Using UPET with PET-OMAD-S, I calculated the substitution energy, distance to the site's neighbours and change in volume per atom of 11 molybdenum-doped crystals, as listed below.

| crystal | crystal structure | defect | substitution energy (eV) | mean distance to neighbours (Å) | change in volume (%) |
|---|---|---|---|---|---|
| KNbO3 | Amm2 | Mo-doped, cell of 30 atoms | 2.69 | 1.945 | −1.9 |
| ZrCr2 | cubic Laves | Mo-doped, cell of 24 atoms | 0.45 | 2.904 | −1.7 |
| ZrTi3N4 | Pm-3m | Mo-doped, cell of 32 atoms | 2.88 | 2.124 | −1.5 |
| Hf2TiC2N | I4mm | Mo-doped, cell of 30 atoms | 2.89 | 2.246 | −1.2 |
| TiTaAl6 | Cmmm | Mo-doped, cell of 32 atoms | 0.08 | 2.791 | −0.9 |
| HfTaV4 | F-43m | Mo-doped, cell of 24 atoms | 0.11 | 2.969 | −0.8 |
| Ti2Cu | I4/mmm | Mo-doped, cell of 27 atoms | 0.66 | 2.766 | −0.6 |
| Nb | bcc | Mo-doped, cell of 32 atoms | −0.25 | 2.778 | −0.5 |
| HfWO5 | Pmma | Mo-doped, cell of 28 atoms | 1.03 | 1.902 | −0.2 |
| NbWCN | P3m1 | Mo-doped, cell of 36 atoms | −0.23 | 2.164 | −0.1 |
| TiWCS | P-6m2 | Mo-doped, cell of 32 atoms | −0.55 | 2.132 | −0.1 |

Taking only the 3 crystals that contain tungsten, I got a mean change in volume per atom of −0.1 %. The others gave a mean of −1.1 %. The change in volume per atom and the substitution energy tended to move in opposite directions: where the change in volume per atom was larger, the substitution energy was mostly lower. This did not hold for Mo-doped HfWO5 compared with Mo-doped TiTaAl6. With a larger change in volume per atom of −0.2 % against −0.9 %, Mo-doped HfWO5 still had a higher substitution energy, 1.03 eV against 0.08 eV. All defects were treated as neutral, with energies referenced to exchanging atoms with the pure elements.